Below are 9 crystals that contain iron. For each, Fermi velocity, net spin moment per atom, density of states near the Fermi level and degree of spin polarisation near the Fermi level were calculated with RPBE, using GPAW 26.7.0. Before these calculations, the structures had been relaxed with PBEsol.

| crystal | mean Fermi velocity (×10⁵ m/s) | net moment per atom (μB) | DOS within 0.2 eV of the Fermi level (states/eV per atom) | degree of spin polarisation (%) |
|---|---|---|---|---|
| CrFeTe2 (P-3m1) | 4.00 | 1.010 | 0.4 | 77.31 |
| FeNi (P4/mmm) | 4.79 | 1.609 | 0.6 | 34.85 |
| FePd (P4/mmm) | 4.85 | 1.621 | 0.6 | 57.23 |
| MgFeCuMo (P4mm) | 3.55 | 0.598 | 0.6 | 31.66 |
| FeCoNiPd (Pmmm) | 3.53 | 1.390 | 0.7 | 58.56 |
| FeNiPdPt (Pmmm) | 3.29 | 1.166 | 0.8 | 54.03 |
| Fe3Sn (Fm-3m) | 3.48 | 1.552 | 0.8 | 36.39 |
| FeNi (R-3m) | 3.54 | 1.552 | 0.9 | 50.26 |
| FeCu (P4/mmm) | 3.52 | 1.275 | 1.0 | 57.95 |

FePd has the highest Fermi velocity in the table, 4.85 ×10⁵ m/s. The lowest Fermi velocity belongs to FeNiPdPt, with 3.29 ×10⁵ m/s. Sorted by density of states near the Fermi level, the crystals show a mostly falling Fermi velocity. A crystal with a higher density of states near the Fermi level usually has a lower Fermi velocity. FePd and CrFeTe2 break the trend. The density of states near the Fermi level is higher for FePd (0.6 states/eV per atom) than for CrFeTe2 (0.4 states/eV per atom). The Fermi velocity is higher for FePd (4.85 ×10⁵ m/s) than for CrFeTe2 (4.00 ×10⁵ m/s). A further exception follows. FeCu has a higher density of states near the Fermi level than FeNiPdPt (1.0 states/eV per atom against 0.8 states/eV per atom). Its Fermi velocity is higher (3.52 ×10⁵ m/s against 3.29 ×10⁵ m/s).